# Calculated band gap and effective electron mass for crystals that contain indium

Here are 11 crystals that contain indium with their band gap and effective electron mass, calculated with LDA using FLEUR. These calculations start from structures that had already been relaxed with PBEsol. Unlike the other columns, the mean atomic mass is simply worked out from the formula.

```
crystal	band gap (eV)	electron mass (mₑ)	mean atomic mass (u)
AlInO3 (R32)	2.5	0.263	38.0
ScInN2 (I-42d)	1.9	0.460	46.9
ZnAlInO4 (R3m)	1.9	0.257	38.7
Al3InN4 (P3m1)	1.5	0.271	31.5
Sc2AlInN4 (I-4m2)	1.3	0.460	36.0
Sc2AlInN4 (Cm)	1.2	0.526	36.0
InI (Cmcm)	0.9	0.184	120.9
Li3InCo2O6 (C2/m)	0.9	1.725	29.1
Sc4InN5 (C2/m)	0.6	0.413	36.5
Al2InSb3 (P3m1)	0.5	0.041	89.0
Sc3In2N5 (I4/mmm)	0.3	0.285	43.5
```

Of all the crystals here, Li3InCo2O6 has the largest effective electron mass (1.725 mₑ) and Al2InSb3 the smallest (0.041 mₑ). There is a tendency for a larger effective electron mass to come with a lower mean atomic mass. ScInN2 doesn't follow this. Its effective electron mass is larger than that of Al3InN4 (0.460 mₑ against 0.271 mₑ), yet its mean atomic mass, 46.9 u, is higher than the 31.5 u of Al3InN4.